# Volume per atom, longitudinal speed of sound, minimum optical phonon frequency and elastic constant C11 of crystals of three elements: calculated values

Calculations with PBEsol in VASP 6.6.1 gave the volume per atom, longitudinal speed of sound, minimum optical phonon frequency and elastic constant C11 of 19 crystals of three elements, which the table reports.

```
crystal      structure  volume per atom (Å³)  longitudinal speed of sound (km/s)  min. optical phonon at Γ (cm⁻¹)  C11 (GPa)
NbWSi4          P4/mmm                 13.88                                 7.5                            165.4     340.67
Li2InNi          F-43m                 14.34                                 4.4                            160.6      82.37
MgSiS3             R-3                 17.59                                 7.2                            151.2     163.19
CdCuO2           P-4m2                 11.73                                 4.8                            137.1     261.03
MgPtSb    half-Heusler                 20.57                                 4.1                            136.5     148.24
GaInPt    half-Heusler                 19.57                                 3.7                            135.0     144.08
AlSbO4             I-4                 19.12                                 3.3                            121.6      42.81
LiIn2Pt        Heusler                 17.25                                 3.8                            113.0     119.14
HfZnO3             R-3                 11.41                                 5.2                            108.4     304.76
SrIn2H2          P-3m1                 18.75                                 3.7                             83.6     101.92
K2BaS2           P-3m1                 31.67                                 4.0                             81.8      49.04
ScHfAl          P4/nmm                 21.35                                 4.1                             77.5     101.13
In6As5N           P31m                 25.56                                 4.1                             40.8     101.48
Tl2CdTe4           I-4                 34.97                                 2.4                             36.6      33.10
ZnPbS2            R-3m                 20.35                                 4.0                             31.8      99.57
MnInCl3            R3m                 24.39                                 3.8                             22.2      57.28
CuAuI2             R3m                 29.18                                 2.8                             20.1      56.11
MgHg4Se5         I-4m2                 28.42                                 3.1                             19.1      75.64
Rb2SnCl6         Fm-3m                 28.58                                 2.6                             18.8      19.97
```

The longitudinal speed of sound and the elastic constant C11 tend to rise together: where the longitudinal speed of sound is higher, the elastic constant C11 is mostly higher as well. Compared with GaInPt, Li2InNi has a higher longitudinal speed of sound (4.4 km/s against 3.7 km/s) but an elastic constant C11 that is lower (82.37 GPa against 144.08 GPa). This pair runs against the tendency.

In the table, the elastic constant C11 of NbWSi4 (340.67 GPa) is the highest, and that of Rb2SnCl6 (19.97 GPa) the lowest. The mean elastic constant C11 is 202.87 GPa among the 3 crystals that contain oxygen and 105.81 GPa among the others.